Results for films with (100) faces that contain indium: density of states near the Fermi level, mean nearest-neighbour distance and surface energy

The following table holds the density of states near the Fermi level, mean nearest-neighbour distance and surface energy of 11 films with (100) faces that contain indium. All values come from calculations with PBEsol in the unnamed plane-wave code.

| crystal | crystal structure | film | DOS within 0.2 eV of the Fermi level (states/eV per atom) | mean nearest-neighbour distance (Å) | surface energy (J/m²) |
|---|---|---|---|---|---|
| Ti2InNi2(100) | P4_2/mnm | 6.8 Å | 1.10 | 2.46 | 2.173 |
| InSb(100) | I-4m2 | 8.7 Å | 0.39 | 2.98 | 0.415 |
| In2Te(100) | C2/m | 12.9 Å | 0.34 | 2.99 | 0.364 |
| InNiPdSb(100) | Pmn2_1 | 5.5 Å | 0.55 | 2.53 | 1.193 |
| La2InNi2(100) | P4/mbm | 7.5 Å | 0.72 | 2.57 | 1.191 |
| In4CuAg(100) | I422 | 13.5 Å | 0.42 | 2.73 | 0.701 |
| InSnBi(100) | I4mm | 3.6 Å | 0.56 | 3.10 | 0.451 |
| Nb8In(100) | I4/mmm | 19.7 Å | 1.05 | 2.77 | 2.716 |
| La4InTe3(100) | I4/mmm | 16.0 Å | 0.48 | 3.15 | 0.560 |
| Hf2In5(100) | P4/mbm | 15.3 Å | 0.73 | 2.97 | 1.352 |
| In(100) | I4/mmm | 16.8 Å | 0.40 | 3.23 | 0.482 |

The density of states near the Fermi level is highest for Ti2InNi2(100), at 1.10 states/eV per atom, and lowest for In2Te(100), at 0.34 states/eV per atom. The table shows a tendency for the surface energy to increase with the density of states near the Fermi level. A comparison of InSnBi(100) and In4CuAg(100) runs against this tendency. InSnBi(100) has the higher density of states near the Fermi level of the two (0.56 states/eV per atom against 0.42 states/eV per atom), while its surface energy (0.451 J/m²) is lower than that of In4CuAg(100) (0.701 J/m²). Grouping the 3 crystals that contain nickel gives a mean density of states near the Fermi level of 0.79 states/eV per atom. Outside this group the mean is 0.55 states/eV per atom.